### Calculated density and volume per atom for a set of elemental crystals

The table below collects the density and volume per atom of 8 elemental crystals, all of which were calculated at the RPBE+D4 level with VASP 6.6.1.

```
crystal      density (g/cm³)  volume per atom (Å³)
Al (bcc)                 2.8                 15.87
Ga (I4/mmm)              6.8                 16.99
Co (hcp)                 9.3                 10.52
Sb (R-3m)                7.0                 28.79
Ge (Cmmm)                6.6                 18.23
Ir (hcp)                22.7                 14.06
I (Cmce)                 5.6                 37.49
Zn (fcc)                 7.5                 14.48
```

Of the crystals in the table, Ir has the highest density, at 22.7 g/cm³, while Al has the lowest, at 2.8 g/cm³. Taken together, the entries show the volume per atom falling as the density grows in most cases, so that a higher density mostly goes with a smaller volume per atom.

One departure from the trend concerns Sb and Al. Although the density of Sb is higher, at 7.0 g/cm³ compared with 2.8 g/cm³, its volume per atom is larger, 28.79 Å³ against 15.87 Å³. Since density is the mean atomic mass divided by the volume per atom, the greater density of Sb relative to Al despite its larger volume per atom is accounted for by its heavier atoms, with an average mass of 121.76 u against 26.98 u.